Tabulated density and mean nearest-neighbour distance of crystals that contain gallium

Calculations with PBE in Quantum ESPRESSO 7.5 provided the density and mean nearest-neighbour distance of 13 crystals that contain gallium, which are listed in the table below. Unlike the other columns, the mean atomic mass is obtained from the formula rather than from the calculations.

| crystal | density (g/cm³) | mean nearest-neighbour distance (Å) | mean atomic mass (u) |
|---|---|---|---|
| GaAuTe2 (P3m1) | 6.7 | 2.708 | 130.47 |
| GaSb3As4 (R3m) | 4.4 | 2.640 | 91.84 |
| Ga2In2Sb3P (R3m) | 5.2 | 2.627 | 95.67 |
| Al2Ga2BiAs3 (Pm) | 5.0 | 2.522 | 78.39 |
| Al2Ga2InAs4P (Cm) | 4.4 | 2.464 | 63.89 |
| Ga4BiP3 (P-4m2) | 5.1 | 2.453 | 72.60 |
| Ga4AsP3 (Pmm2) | 4.3 | 2.393 | 55.84 |
| Ga2CdS4 (I-4) | 3.8 | 2.346 | 54.30 |
| YSc4GaN6 (P2/c) | 4.9 | 2.219 | 35.21 |
| ScGaAsN (P3m1) | 4.6 | 2.138 | 50.90 |
| AlGaIn2O4 (P-31m) | 6.4 | 2.046 | 48.79 |
| TaGaC2 (P3m1) | 8.3 | 2.033 | 68.67 |
| Al2GaN3 (P3m1) | 4.2 | 1.912 | 27.62 |

For most pairs of crystals, the one with the larger mean nearest-neighbour distance also has the higher mean atomic mass. The comparison of Ga2CdS4 with TaGaC2 departs from the trend: the mean nearest-neighbour distance is 2.346 Å for Ga2CdS4 and 2.033 Å for TaGaC2, but the mean atomic mass is 54.30 u and 68.67 u, so Ga2CdS4 has the lower value. The mean nearest-neighbour distance ranges from 1.912 Å for Al2GaN3 to 2.708 Å for GaAuTe2.